The formation energy and lattice parameter c of 9 crystals of space group P-42m were calculated with WC, using SIESTA 5.4.2, and are given in the table. Calculations like these say nothing on whether all the crystals can be made. Some of them exist only on paper.

```
crystal     formation energy (eV/atom)  c (Å)
Zn2CdP2                          0.102  5.869
Ag2AuAsS4                        0.042  5.691
Cu2AuAsS4                       -0.062  5.281
Li2AuAsS4                       -0.476  5.488
MgZn2CdSe4                      -0.746  5.946
Mg2ZnCdSe4                      -0.919  5.911
Zr2HfTiSe8                      -1.084  6.407
Zr2HfTiS8                       -1.508  6.101
Zr2HfTiO8                       -3.622  5.047
```

Between lattice parameter c and formation energy the table shows no evident link. Lattice parameter c increases steadily down the group (Zr2HfTiO8 5.047 Å, Zr2HfTiS8 6.101 Å, Zr2HfTiSe8 6.407 Å).